We calculated the elastic constant C11, Poisson's ratio and shear modulus of 15 crystals of three elements with EAM, using LAMMPS, and collected the results in the table below.

```
crystal,structure,C11 (GPa),Poisson's ratio,shear modulus (GPa)
CoNiPd4,P4/nmm,272,0.3622,55.47
AlCoNi,P3m1,317,0.3344,69.42
Ta5CoMo4,P4/mmm,286,0.3302,78.42
Zr2FeNi3,R-3m,281,0.3039,73.22
Co3NiPd4,R-3m,280,0.3519,59.90
FeCo2Ni,R-3m,281,0.3443,57.09
Ni2AuPd,I-4m2,163,0.3840,36.05
FeCoPt2,I-4m2,285,0.3838,57.95
TiAlPt4,F-43m,212,0.3938,37.91
Fe2PdPt,I4/mmm,257,0.3694,55.79
Cu2AgPt,I4/mmm,194,0.3572,44.87
FeNi6Pd,P4/mmm,209,0.3168,66.23
Fe2CoPt,P-6m2,224,0.3979,39.21
TiCo2Ag,P-6m2,202,0.3436,46.93
Fe3Pd4Pt,I4/mmm,237,0.3498,61.56
```

Crystals with a higher shear modulus tend to have a higher elastic constant C11 as well, though not in every case. The trend does not hold for FeNi6Pd and CoNiPd4. The shear modulus is 66.23 GPa for FeNi6Pd and 55.47 GPa for CoNiPd4, while the elastic constant C11 is 209 GPa for FeNi6Pd, which is lower than the 272 GPa of CoNiPd4. Likewise, Fe3Pd4Pt has a higher shear modulus than FeCo2Ni (61.56 GPa vs. 57.09 GPa) but an elastic constant C11 that is lower (237 GPa vs. 281 GPa). If we take only the 8 crystals that contain cobalt, the mean elastic constant C11 is 268 GPa. For the rest it is 222 GPa. For the elastic constant C11, the range runs from 163 GPa for Ni2AuPd up to 317 GPa for AlCoNi.